Calculations with PBEsol in the unnamed code provided the formation energy and minimum optical phonon frequency of 11 crystals of three elements, which are presented in the following table.

```
crystal,structure,formation energy (eV/atom),min. optical phonon at Γ (cm⁻¹)
Si2CO6,C222,-2.147,-149.8
TiNb2C,P6_3/mmc,-0.313,-73.3
MgTiF6,R-3,-3.497,14.1
ZrTi3Si4,Pmmm,-0.609,73.1
CrBiO3,R3c,-1.611,83.3
SnC2O6,C2,-1.142,83.8
AlCu2Pt,I-4m2,-0.486,111.7
TaCo2Ir,P4/mmm,-0.416,127.7
CsMgF3,cubic perovskite,-3.210,148.8
WTeO6,R-3,-1.522,174.0
MgNiO2,R-3m,-1.671,233.9
```

Of all entries, MgNiO2 has the highest minimum optical phonon frequency and Si2CO6 the lowest minimum optical phonon frequency, at 233.9 cm⁻¹ and -149.8 cm⁻¹ respectively. No clear relation between formation energy and minimum optical phonon frequency is apparent in this table. Negative entries in the phonon frequency table represent imaginary frequencies. Their presence shows that the structure is not stable in the form considered.